## Crystals that contain platinum and their computed densities of states near the Fermi level

We computed densities of states near the Fermi level with optB88-vdW in VASP for 7 crystals that contain platinum, and the table gives the results. Before these calculations, the crystal structures were relaxed with a different method, PBEsol. Unlike the other columns, the mean atomic mass needs no calculation, since the formula fixes it.

```
crystal	structure	mean atomic mass (u)	DOS within 0.2 eV of the Fermi level (states/eV per atom)
Ga3Pt2	P-3m1	120	0.22
PtPb4	Ccce	205	0.41
PtSi	Pnma	112	0.23
PtGe4	Ccce	97	0.23
LaPt2	cubic Laves	176	0.39
MnFe2Ni5Pt2	P4mm	85	1.33
PtSn4	Ccce	134	0.32
```

Sorting the table by mean atomic mass does not bring the density of states near the Fermi level into any clear order. The highest density of states near the Fermi level in the table belongs to MnFe2Ni5Pt2 (1.33 states/eV per atom), the lowest to Ga3Pt2 (0.22 states/eV per atom). In the series PtGe4 0.23 states/eV per atom, PtSn4 0.32 states/eV per atom, PtPb4 0.41 states/eV per atom, only one element changes, moving down its group, and the density of states near the Fermi level rises at every step.